### Crystals of space group R3m, calculated density and density of states near the Fermi level

Table lists 9 crystals of space group R3m with density and density of states near the Fermi level, calculated with PBEsol in the unnamed plane-wave code. Note on mean atomic mass: derived from the formula only.

```
crystal     density (g/cm³)  DOS within 0.2 eV of the Fermi level (states/eV per atom)  mean atomic mass (u)
Si4C                    2.6                                                       0.17                    25
Si3GeSn2C4              5.1                                                       0.11                    44
InCuSe2                 5.8                                                       0.13                    84
In5As2PN2               5.9                                                       0.12                    78
GaBiSbAs                8.0                                                       0.54                   119
TaPC2                   8.5                                                       0.73                    59
VWC2                    9.0                                                       0.60                    65
Cu4Ag3Pt               11.5                                                       0.30                    97
HfTiWC                 11.8                                                       1.21                   106
```

Crystals with a higher density mostly have a higher density of states near the Fermi level as well. In5As2PN2 vs Si4C: the density of In5As2PN2 is higher (5.9 g/cm³ vs 2.6 g/cm³), its density of states near the Fermi level lower (0.12 states/eV per atom vs 0.17 states/eV per atom). Contrary to the trend. Cu4Ag3Pt against TaPC2 is a further case. The density of Cu4Ag3Pt is higher (11.5 g/cm³ against 8.5 g/cm³), while its density of states near the Fermi level, at 0.30 states/eV per atom, is lower than the 0.73 states/eV per atom found for TaPC2. The highest density of states near the Fermi level belongs to HfTiWC (1.21 states/eV per atom) and the lowest to Si3GeSn2C4 (0.11 states/eV per atom).